## Distance to the site's neighbours and maximum atomic spin moment of point defects in crystals that contain titanium

The table below lists distance to the site's neighbours and maximum atomic spin moment for 10 point defects in crystals that contain titanium, all calculated with r2SCAN in the unnamed plane-wave code.

```
crystal   crystal structure                      defect  mean distance to neighbours (Å)  max. spin moment of an atom (μB)
TiO2                   C2/m                     3.12% N                           1.8829                             0.585
Ti4As3                I-43d  Mn-doped, cell of 28 atoms                           2.7318                             3.790
Y2Ti2O7               Fd-3m   F-doped, cell of 44 atoms                           2.1471                             0.291
SrTiO3                 Amm2  Bi-doped, cell of 30 atoms                           2.1426                             0.131
Sr2TiO4              I4/mmm   P-doped, cell of 35 atoms                           2.3910                             0.318
TiAlCu2             Heusler  Mn-doped, cell of 32 atoms                           2.5768                             3.969
Ti2Rh                I4/mmm  Mn-doped, cell of 27 atoms                           2.8957                             3.738
Ti4NiRu5             P4/mmm                      20% Fe                           2.7403                             2.789
PbTiO3                 P4mm  Ge-doped, cell of 30 atoms                           2.4366                             0.493
Sr2Ti3O8               C2/m  Sc-doped, cell of 26 atoms                           2.1094                             0.203
```

In most cases, a crystal whose maximum atomic spin moment is larger also has a larger distance to the site's neighbours. Against the trend, TiO2 with 3.12% N combines a larger maximum atomic spin moment than F-doped Y2Ti2O7 (0.585 μB versus 0.291 μB) with a smaller distance to the site's neighbours (1.8829 Å versus 2.1471 Å).

Among the 6 crystals that contain oxygen, the distance to the site's neighbours averages 2.1849 Å. The remaining crystals average 2.7361 Å. Mn-doped Ti2Rh shows the largest distance to the site's neighbours in the table (2.8957 Å), while TiO2 with 3.12% N shows the smallest (1.8829 Å).